Calculated mean nearest-neighbour distance, maximum atomic spin moment and formation energy of crystals of space group C2/m

Below are 8 crystals of space group C2/m. The mean nearest-neighbour distance, maximum atomic spin moment and formation energy shown for them are PBEsol results from VASP 6.6.1.

| crystal | mean nearest-neighbour distance (Å) | max. spin moment of an atom (μB) | formation energy (eV/atom) |
|---|---|---|---|
| Hf2TiVO8 | 1.961 | 0.964 | −3.145 |
| MgVO2 | 2.061 | 2.163 | −2.259 |
| V2CrInO8 | 1.766 | 2.634 | −2.186 |
| MgCr2NiO8 | 1.707 | 1.385 | −1.845 |
| MnCr2S4 | 2.344 | 3.648 | −0.698 |
| Fe2SeS | 2.303 | 1.736 | −0.163 |
| Co7Rh | 2.446 | 1.731 | 0.051 |
| CoCuAu2 | 2.656 | 1.711 | 0.216 |

Sorting by mean nearest-neighbour distance does not sort the maximum atomic spin moment. The two look unrelated in this set of crystals. 3 of the crystals contain chromium. Their average maximum atomic spin moment comes to 2.556 μB. The other crystals average 1.661 μB. MnCr2S4 has the largest maximum atomic spin moment here, 3.648 μB. Hf2TiVO8 has the smallest, 0.964 μB.